# Calculated values of maximum shift of a host atom and outward shift of the neighbours for point defects in crystals that contain indium

This table collects calculated values of maximum shift of a host atom and outward shift of the neighbours for 20 point defects in crystals that contain indium. The calculations used PBEsol as implemented in VASP 6.6.1.

```
crystal      crystal structure                                                                        defect  max. shift of a host atom (Å)  mean outward shift of neighbours (Å)
In6SbAs2P3               P-4m2                                    In vacancy (site 2 of 3), cell of 23 atoms                            1.2                                 −0.50
GaInBAs3                  P3m1                           As vacancy (next to 3 B and 1 In), cell of 23 atoms                            1.1                                  0.57
Ga5InSb4As2               P3m1                                    Sb vacancy (site 4 of 4), cell of 35 atoms                            0.6                                 −0.40
In6Sb5As                  P3m1                                    In vacancy (site 1 of 6), cell of 35 atoms                            0.5                                 −0.51
GaIn4SbAs4                 R3m                                    As vacancy (site 3 of 4), cell of 29 atoms                            0.5                                 −0.32
GaInAs2                   P3m1                                    In vacancy (site 3 of 3), cell of 35 atoms                            0.5                                 −0.44
GaIn3SbP3                   Pm                    Sb-on-In antisite (next to 3 P and 1 Sb), cell of 32 atoms                            0.4                                  0.10
Al4GaInN6                   Cm                                    Al vacancy (site 2 of 4), cell of 35 atoms                            0.3                                  0.22
AlIn3N4                     Pm                                           In-on-Al antisite, cell of 32 atoms                            0.2                                  0.21
Mg2Al3InO8                R-3m                                           In-on-Al antisite, cell of 28 atoms                            0.2                                  0.17
Al2Ga3InN6                P3m1                             In-on-Ga antisite (site 2 of 3), cell of 36 atoms                            0.2                                  0.16
Sc2AlInN4                 Pmm2  In-on-Al antisite, −1.6% biaxial strain in the (001) plane, cell of 32 atoms                            0.2                                  0.13
Ga2InSb2As                  Cm                             Ga-on-In antisite (site 1 of 2), cell of 36 atoms                            0.2                                 −0.13
In4CuAg                   I422                                                  Ag vacancy, cell of 23 atoms                            0.1                                 −0.10
InAlSb2                    R3m                                           Al-on-In antisite, cell of 28 atoms                            0.1                                 −0.12
In2TeSe                   R-3m                                           Se-on-In antisite, cell of 28 atoms                            0.1                                  0.06
AlIn5N6                   P3m1                                     N vacancy (site 5 of 6), cell of 35 atoms                            0.1                                 −0.09
In2Ag9Au                P4/mmm                             In-on-Ag antisite (site 2 of 4), cell of 24 atoms                            0.1                                  0.03
YSc2InN4                  Pmm2     Sc-on-Y antisite, +2% biaxial strain in the (001) plane, cell of 32 atoms                            0.1                                 −0.07
Y2Sc3InN6                   Cm                              In-on-Y antisite (site 1 of 2), cell of 24 atoms                            0.1                                  0.00
```

In these data, the maximum shift of a host atom and the outward shift of the neighbours appear unrelated. The outward shift of the neighbours ranges from −0.51 Å for the In vacancy in In6Sb5As to 0.57 Å for the As vacancy in GaInBAs3.